Below are the mean nearest-neighbour distance and formation energy of 8 crystals that contain phosphorus. They were calculated, not measured. The method was PBEsol, and the program was ABINIT. The mean atomic mass is not a result of the calculations. It follows from the formula.

| crystal | structure | mean nearest-neighbour distance (Å) | formation energy (eV/atom) | mean atomic mass (u) |
|---|---|---|---|---|
| In2BAsP2 | I-4m2 | 2.333 | 0.0980 | 62.89 |
| GaIn3SbP3 | Pm | 2.502 | -0.1423 | 78.61 |
| Ga4Sb2AsP | P3m1 | 2.488 | -0.1736 | 78.54 |
| Ga2SbP | P-4m2 | 2.460 | -0.2031 | 73.05 |
| Al2InSbP2 | Imm2 | 2.447 | -0.2965 | 58.75 |
| LuGaAsP | Pmm2 | 2.485 | -0.4815 | 87.65 |
| Al2AsP | Pmm2 | 2.406 | -0.5035 | 39.96 |
| Al3AsP2 | P3m1 | 2.383 | -0.5226 | 36.30 |

- Crystals with a higher mean atomic mass mostly have a larger mean nearest-neighbour distance as well.
- Compare In2BAsP2 with Al2AsP. In2BAsP2 has the higher mean atomic mass of the two, 62.89 u against 39.96 u. Its mean nearest-neighbour distance is still smaller, 2.333 Å against 2.406 Å. This pair is an exception.
- GaIn3SbP3 has the largest mean nearest-neighbour distance of the table, 2.502 Å. In2BAsP2 has the smallest, 2.333 Å.